### Films with (110) faces: work function, density of states near the Fermi level and net spin moment per atom

The table below lists the work function, density of states near the Fermi level and net spin moment per atom of 17 films with (110) faces. I calculated all values with PBE in SIESTA 5.4.2. I took crystal structures that had already been relaxed with PBEsol.

```
crystal       crystal structure    film  work function (eV)  DOS within 0.2 eV of the Fermi level (states/eV per atom)  net moment per atom (μB)
Fe(110)                     bcc   5.9 Å                4.64                                                      1.003                     2.590
FeCo(110)             CsCl type   7.9 Å                4.57                                                      0.637                     2.249
Fe3Si(110)                Fm-3m   3.9 Å                4.57                                                      1.083                     1.674
AlFe2Co(110)             P4/mmm   5.7 Å                4.43                                                      1.040                     1.583
Fe2NiRu(110)             P4/mmm   6.3 Å                4.70                                                      1.560                     1.494
Mn2ZnAl(110)             P4/mmm   7.7 Å                4.08                                                      0.847                     1.393
MnGa(110)                P4/mmm  11.3 Å                4.40                                                      0.653                     1.353
FeCo2Ge(110)            Heusler   8.0 Å                4.54                                                      0.521                     1.285
Co2NiPd(110)               Pmmm   6.2 Å                4.88                                                      1.164                     1.205
FeCoB(110)                 Fmmm   7.1 Å                4.22                                                      0.733                     1.057
AlCo2Pt(110)               Pmmm   6.4 Å                4.70                                                      1.240                     0.774
Ni(110)                     fcc   4.9 Å                4.15                                                      2.046                     0.690
VNiP(110)          half-Heusler   7.6 Å                4.10                                                      1.036                     0.412
Ni2Cu3(110)              I4/mmm   5.3 Å                4.70                                                      1.109                     0.165
Ta2CoMo(110)            Heusler   6.6 Å                4.30                                                      0.980                     0.087
TiNi2W(110)              P4/mmm   3.7 Å                3.52                                                      1.120                     0.000
CoNiSi2(110)               Pmm2   6.5 Å                4.68                                                      0.622                     0.000
```

Work function does not follow net spin moment per atom here in any way I can make out. Averaged over the 7 crystals that contain iron, the net spin moment per atom is 1.705 μB, against 0.608 μB for the rest.